For this table I ran VASP with SCAN on 12 point defects in crystals that contain copper and took their density of states near the Fermi level and distance to the site's neighbours from the output.

| crystal | crystal structure | defect | DOS within 0.4 eV of the Fermi level (states/eV per atom) | mean distance to neighbours (Å) |
|---|---|---|---|---|
| Zr6CuBi2 | P-62m | 16.7% Hf | 0.7 | 3.194 |
| ThCu2 | P6/mmm | 16.7% Co | 0.7 | 2.462 |
| CuO | P4_2/mmc | 25% N | 0.4 | 1.892 |
| TiAlCu2 | Heusler | 25% V | 0.4 | 2.595 |
| MgZrCu2C2 | P4/mmm | 25% N | 0.4 | 1.895 |
| Al2Cu | antifluorite | 25% Co | 0.4 | 2.399 |
| CuAuSnBi | P3m1 | Sb-doped, cell of 36 atoms | 0.4 | 2.829 |
| TlCu2Te2 | I4/mmm | Ni-doped, cell of 25 atoms | 0.3 | 2.646 |
| Cu5AuSn6 | P-3m1 | 16.7% Sb | 0.3 | 2.755 |
| CuSn | NiAs type | 25% Au | 0.3 | 2.760 |
| Al3Cu5 | C2/m | Zn-doped, cell of 24 atoms | 0.3 | 2.629 |
| Al2CuIr | P4/mmm | 25% Zn | 0.2 | 2.572 |

As far as I can tell, knowing the density of states near the Fermi level of a crystal in this set tells you little about its distance to the site's neighbours. I get the largest distance to the site's neighbours for Zr6CuBi2 with 16.7% Hf (3.194 Å) and the smallest distance to the site's neighbours for CuO with 25% N (1.892 Å).